Crystals of space group P4/mmm and their calculated quasiparticle mass enhancement, maximum lasting d-shell moment and Sommerfeld coefficient

For 12 crystals of space group P4/mmm, the quasiparticle mass enhancement, maximum lasting d-shell moment and Sommerfeld coefficient were calculated with PBEsol+DMFT, using w2dynamics. The results are given in the table below. Prior to the calculations, each crystal structure had been relaxed with r2SCAN. DMFT describes the paramagnet at 600 K. The column of mean atomic mass requires no calculation, as it is determined by the formula.

```
crystal    mean atomic mass (u)  mass enhancement  max. lasting moment of a d shell (μB)  Sommerfeld coefficient γ (mJ/(K²·mol of atoms))
TiAl5Co                   34.53              1.15                                  0.150                                              1.0
ZrTiN2                    41.78              1.19                                  0.145                                              1.2
SrCaRu2O6                 42.58              2.25                                  1.054                                              6.9
NbAl5Ni4                  46.26              1.15                                  0.072                                              1.0
TiTaAl6                   48.84              1.08                                  0.127                                              0.7
VAlCo2                    48.95              1.84                                  0.602                                              8.5
NbAl5Rh4                  63.95              1.08                                  0.076                                              0.7
MnGa2                     64.79              3.43                                  1.511                                             10.6
HfAlCo2                   80.83              1.56                                  0.299                                              3.2
HfVCo2                    86.82              2.28                                  1.127                                             11.6
In2Co                     96.19              1.40                                  0.215                                              2.2
In6Ni                    106.80              1.07                                  0.054                                              1.1
```

- The quasiparticle mass enhancement broadly follows the maximum lasting d-shell moment: where the maximum lasting d-shell moment is larger, the quasiparticle mass enhancement is mostly larger too.
- An exception is found in TiTaAl6 and NbAl5Ni4: although the maximum lasting d-shell moment of TiTaAl6 is larger (0.127 μB against 0.072 μB), its quasiparticle mass enhancement is smaller than that of NbAl5Ni4 (1.08 against 1.15).
- The mean maximum lasting d-shell moment is 0.221 μB for the 6 crystals that contain aluminium and 0.684 μB for the others.
- The maximum lasting d-shell moment is largest for MnGa2, at 1.511 μB, and smallest for In6Ni, at 0.054 μB.